Using SIESTA with revPBE+D3, electron affinity, mean nearest-neighbour distance and minimum direct gap were calculated for 8 single layers. The table gives the results.

```json
[
  {"crystal": "As2S3", "electron affinity (eV)": 4.5, "mean nearest-neighbour distance (Å)": 2.373, "minimum direct gap (eV)": 1.23},
  {"crystal": "As2Se3", "electron affinity (eV)": 4.4, "mean nearest-neighbour distance (Å)": 2.570, "minimum direct gap (eV)": 0.95},
  {"crystal": "SnS2", "electron affinity (eV)": 5.1, "mean nearest-neighbour distance (Å)": 2.617, "minimum direct gap (eV)": 1.82},
  {"crystal": "As2Te3", "electron affinity (eV)": 4.2, "mean nearest-neighbour distance (Å)": 2.776, "minimum direct gap (eV)": 0.72},
  {"crystal": "CdBi2Se4", "electron affinity (eV)": 4.9, "mean nearest-neighbour distance (Å)": 2.873, "minimum direct gap (eV)": 1.29},
  {"crystal": "SrBi2Se4", "electron affinity (eV)": 4.8, "mean nearest-neighbour distance (Å)": 2.979, "minimum direct gap (eV)": 1.59},
  {"crystal": "PbBi2Se4", "electron affinity (eV)": 4.9, "mean nearest-neighbour distance (Å)": 2.981, "minimum direct gap (eV)": 1.30},
  {"crystal": "Sb2Te3", "electron affinity (eV)": 4.1, "mean nearest-neighbour distance (Å)": 3.069, "minimum direct gap (eV)": 0.93}
]
```

Broadly, where the minimum direct gap is larger, the electron affinity is larger too. Not every pair fits. SrBi2Se4 has 1.59 eV for the minimum direct gap and CdBi2Se4 has 1.29 eV, but the electron affinity of SrBi2Se4 (4.8 eV) is smaller than that of CdBi2Se4 (4.9 eV).